# Calculated maximum gap near the Fermi level and distance to the site's neighbours for point defects in crystals that contain zinc

For 7 point defects in crystals that contain zinc, the maximum gap near the Fermi level and distance to the site's neighbours given here were computed at the PBE+D3(BJ) level using SIESTA 5.4.2.

```
crystal   crystal structure                      defect  max. gap near the Fermi level (eV)  mean distance to neighbours (Å)
Zn3CdO4                 R3m  Li-doped, cell of 32 atoms                               0.538                            1.996
Mg3ZnO4               Pm-3m  Li-doped, cell of 32 atoms                               3.342                            2.148
MgZn5O6                P31m   F-doped, cell of 36 atoms                               1.276                            2.189
ZnSnS2                    –             11.1% In, sheet                               0.931                            2.632
ZnO             zinc blende                    6.25% Cl                               0.848                            2.431
MgZn3Te4              P-43m                    16.7% Ga                               0.550                            2.790
Mg3Zn5O8               Imm2  Cd-doped, cell of 32 atoms                               1.448                            2.182
```

The distances to the site's neighbours and maximum gaps near the Fermi level listed here do not follow each other in any evident way. Among the crystals listed, MgZn3Te4 with 16.7% Ga has the largest distance to the site's neighbours, at 2.790 Å, while Li-doped Zn3CdO4 has the smallest, at 1.996 Å.